Calculations with PET-OMAD-S in UPET 0.3.1 gave the outward shift of the neighbours, defect formation energy and maximum shift of a host atom shown here. The set covers 12 phosphorus vacancies.

| crystal | crystal structure | defect | mean outward shift of neighbours (Å) | defect formation energy (eV) | max. shift of a host atom (Å) |
|---|---|---|---|---|---|
| NbP | I4_1md | P vacancy, cell of 35 atoms | 0.01 | 4.17 | 0.04 |
| TaNbP2 | Cm | P vacancy (site 6 of 6), cell of 35 atoms | -0.01 | 4.29 | 0.05 |
| LaRu2P2 | I4/mmm | P vacancy, cell of 24 atoms | 0.02 | 3.83 | 0.05 |
| CaCuP | P6_3/mmc | P vacancy, cell of 23 atoms | 0.05 | 3.79 | 0.05 |
| CaPd2P2 | I4/mmm | P vacancy, cell of 24 atoms | 0.06 | 2.01 | 0.11 |
| In4P3N | P-43m | P vacancy, cell of 31 atoms | -0.25 | 1.67 | 0.28 |
| In4As3P | Cmm2 | P vacancy, cell of 31 atoms | -0.21 | 2.18 | 0.40 |
| Al2In2As3P | Fmm2 | P vacancy, cell of 39 atoms | -0.03 | 2.65 | 0.51 |
| Ga2AsP | Pm | P vacancy (site 2 of 3), cell of 23 atoms | -0.12 | 2.98 | 0.53 |
| GaP | R-3m | P vacancy, +0.75% biaxial strain in the (0001) plane, cell of 27 atoms | -0.28 | 1.90 | 0.65 |
| Al3In3Sb4P2 | P3m1 | P vacancy (site 2 of 2), cell of 35 atoms | -0.31 | 2.41 | 0.72 |
| Al2InAuP4 | Pmm2 | P vacancy (next to 2 Al and 2 Au), cell of 31 atoms | 0.60 | 1.23 | 0.74 |

The defect formation energy is highest for the P vacancy in TaNbP2 and lowest for the P vacancy in Al2InAuP4. The two values are 4.29 eV and 1.23 eV. In most cases, where the maximum shift of a host atom is larger, the defect formation energy is lower. Not all pairs follow the trend. The P vacancy in Ga2AsP has a larger maximum shift of a host atom than the P vacancy in CaPd2P2 (0.53 Å vs. 0.11 Å). Its defect formation energy is higher, though: 2.98 eV vs. 2.01 eV. Group 1: the 5 crystals that contain indium, mean defect formation energy 2.03 eV. Group 2: all others, mean defect formation energy 3.28 eV.